The table lists the density, minimum optical phonon frequency and mean nearest-neighbour distance of 15 crystals of space group P4/mmm, calculated with PBEsol in the unnamed plane-wave code.

```
crystal    density (g/cm³)  min. optical phonon at Γ (cm⁻¹)  mean nearest-neighbour distance (Å)
Ti3NbN4              6.302                              152                                 2.09
Ba2ZrGeO6            6.664                             -143                                 2.13
NbMo3N4              9.031                             -326                                 2.14
Ba2TiNbO6            6.513                               98                                 2.17
BaCaNb2O6            5.838                              -83                                 2.17
Y2Sc5GaN8            5.123                             -143                                 2.21
Fe4Co3Rh             9.051                              132                                 2.45
NbAl3Ni2             6.092                              128                                 2.53
Ir5Si3Ge2           14.462                              -37                                 2.57
Ta2Al5Pt             9.128                               67                                 2.73
In4AgAu              9.037                               54                                 2.83
Al7Pb                4.477                               65                                 2.87
SrAl2Ag              4.863                               85                                 2.91
Y3Zn2Cu              6.017                               74                                 3.00
Zr3AlIn2             7.187                               78                                 3.01
```

Of all entries, Ir5Si3Ge2 reaches the highest density (14.462 g/cm³), while Al7Pb stays at the lowest (4.477 g/cm³). The table reveals no clear link between the mean nearest-neighbour distance and the density.

Some frequencies in the table carry a minus sign. The sign stands for an imaginary frequency, and an imaginary frequency means that this form of the structure is not stable. These results say nothing about whether every crystal here can actually be made. Some are known only from calculations.